Here, 8 crystals of space group Imm2 that contain palladium are listed with their volume per atom, Debye temperature and Poisson's ratio. Each value was computed with PET-OMat-S in UPET 0.3.1.

| crystal | volume per atom (Å³) | elastic Debye temperature (K) | Poisson's ratio |
|---|---|---|---|
| CoPdRuSi6 | 14.496 | 435.53 | 0.3276 |
| VNiPd | 12.989 | 389.73 | 0.3376 |
| NiPdIrSi6 | 14.943 | 258.02 | 0.4269 |
| CoPdPt | 14.135 | 314.54 | 0.3162 |
| Ni2PdPt2 | 13.805 | 283.02 | 0.3655 |
| Co2Ni2PdSi10 | 13.581 | 392.60 | 0.3771 |
| NiPdRuSi6 | 14.812 | 281.86 | 0.4257 |
| NiPdPtSi6 | 15.355 | 201.56 | 0.4506 |

NiPdPtSi6 has a Poisson's ratio of 0.4506. This is the highest Poisson's ratio in the table. CoPdPt has the lowest Poisson's ratio, at 0.3162. Most crystals with a higher Debye temperature show a lower Poisson's ratio. This does not have to hold for every pair. One exception can be seen when Co2Ni2PdSi10 is compared with CoPdPt. Co2Ni2PdSi10 has the higher Debye temperature, 392.60 K against 314.54 K. But its Poisson's ratio is higher, 0.3771 against 0.3162. The 5 crystals that contain silicon have a mean Poisson's ratio of 0.4016. The other crystals have a mean Poisson's ratio of 0.3398.